# Distance to the site's neighbours and change in volume per atom of point defects in crystals that contain titanium

For 14 point defects in crystals that contain titanium, the table gives distance to the site's neighbours and change in volume per atom as calculated with MACE-MPA-0 in MACE 0.3.16.

\begin{tabular}{lrrrr}
\hline
crystal & crystal structure & defect & mean distance to neighbours (Å) & change in volume (\%) \\
\hline
Ti2CrN3 & P-3m1 & 12.5\% W & 2.14 & 0.289 \\
Ti2TaAlC2 & P6\_3mc & 16.7\% Nb & 2.18 & 0.158 \\
Hf2Ti3N5 & I4/mmm & 20\% O & 2.18 & 0.771 \\
TiMnO3 & R-3 & In-doped, cell of 40 atoms & 2.19 & 1.033 \\
Ti3WC4 & R-3m & B-doped, cell of 32 atoms & 2.21 & 0.665 \\
CaTiO3 & Pnma & Bi-doped, cell of 40 atoms & 2.24 & 5.269 \\
Hf4TiC5 & R-3m & Nb-doped, cell of 30 atoms & 2.28 & -0.719 \\
Ti3CrN4 & Pm-3m & 12.5\% Cl & 2.34 & 10.802 \\
BaSrTi2O6 & R3m & 16.7\% Cl & 2.40 & 12.817 \\
Ti4Bi2O11 & C2/m & Sn-doped, cell of 34 atoms & 2.45 & 0.357 \\
TiSi & Pnma & Al-doped, cell of 32 atoms & 2.62 & 0.676 \\
TiSi2 & Cmcm & Ta-doped, cell of 30 atoms & 2.69 & 0.290 \\
TiIr3 & Cu3Au type & Hf-doped, cell of 32 atoms & 2.79 & 0.887 \\
Ti5Sn3 & P6\_3/mcm & Ge-doped, cell of 32 atoms & 2.82 & -1.363 \\
\hline
\end{tabular}

Across the table, the change in volume per atom and the distance to the site's neighbours vary without a clear connection. With 2.82 Å, Ge-doped Ti5Sn3 has the largest distance to the site's neighbours in the table, while Ti2CrN3 with 12.5% W has the smallest, 2.14 Å. A clear contrast appears between Ti2CrN3 with 12.5% W and Ta-doped TiSi2: nearly equal in change in volume per atom (0.289 %, 0.290 %), they differ in distance to the site's neighbours (2.14 Å, 2.69 Å). The 3 crystals that contain nitrogen have a mean distance to the site's neighbours of 2.22 Å, the others one of 2.44 Å.